# Calculated bulk modulus and maximum zone-centre phonon frequency without LO shift for crystals that contain silver

Here I have collected bulk modulus and maximum zone-centre phonon frequency without LO shift for 17 crystals that contain silver. All values were calculated with PBEsol, using the unnamed code.

| crystal | bulk modulus (GPa) | max. phonon at Γ, no LO shift (cm⁻¹) |
|---|---|---|
| Ba2SrCaAg4Bi4 (C2/m) | 41.09 | 157 |
| Na2Ag3Cl5 (C2/m) | 41.41 | 198 |
| La2CuAg (P4/mmm) | 58.12 | 118 |
| MgAg2GeSe2S2 (Fmm2) | 59.22 | 341 |
| In2Ag2SeS3 (C2) | 59.94 | 308 |
| In4CuAg (I422) | 71.95 | 192 |
| InCuAg (half-Heusler) | 87.36 | 186 |
| Al5Ag (C2/m) | 89.65 | 302 |
| ScAg (CsCl type) | 92.50 | 168 |
| In2NiAg (Heusler) | 103.03 | 142 |
| Al2CuAg (P4/mmm) | 112.12 | 309 |
| Cu5Ag (P4/mmm) | 156.29 | 250 |
| Ni2AgSn (Heusler) | 158.90 | 209 |
| Ag2Au7 (P-31m) | 163.41 | 151 |
| TiGaAgRu (I-4m2) | 176.88 | 280 |
| AgRu3 (P4/mmm) | 248.32 | 207 |
| AgIrW2 (Pmm2) | 293.78 | 224 |

Knowing the bulk modulus of a crystal here says little about its maximum zone-centre phonon frequency without LO shift. The highest maximum zone-centre phonon frequency without LO shift in the table belongs to MgAg2GeSe2S2 (341 cm⁻¹), the lowest to La2CuAg (118 cm⁻¹).